**Distance to the site's neighbours, gap between filled and empty levels and maximum atomic spin moment of point defects in crystals that contain selenium**

Calculated distance to the site's neighbours, gap between filled and empty levels and maximum atomic spin moment are tabulated for 9 point defects in crystals that contain selenium. Calculations were done with r2SCAN in VASP.

\begin{tabular}{lrrrrr}
\hline
crystal & crystal structure & defect & mean distance to neighbours (Å) & gap between filled and empty levels (eV) & max. spin moment of an atom (μB) \\
\hline
Zn4Hg2TeSe5 & P3m1 & 16.7\% Tl & 2.811 & 0.00 & 0.2 \\
ScCuSe2 & I-42d & 12.5\% Cd & 2.646 & 0.00 & 0.1 \\
MnZn4Se5 & R3m & 20\% Br & 2.687 & 0.00 & 4.1 \\
MoSe2 & – & 14.3\% V, sheet & 2.490 & 0.18 & 0.6 \\
MgScSe2I & I-4m2 & Zr-doped, cell of 25 atoms & 2.605 & 0.32 & 0.6 \\
GaSe & – & As-doped, sheet, cell of 36 atoms & 2.404 & 0.37 & 0.2 \\
ZrPtSe2S2 & – & 12.5\% I, sheet & 3.145 & 0.38 & 0.2 \\
CrAgSe2 & R3m & Cu-doped, cell of 28 atoms & 2.547 & 0.42 & 3.2 \\
MgSe2 & Pa-3 & I-doped, cell of 24 atoms & 2.865 & 0.81 & 0.4 \\
\hline
\end{tabular}

The maximum atomic spin moment and the gap between filled and empty levels appear unrelated here.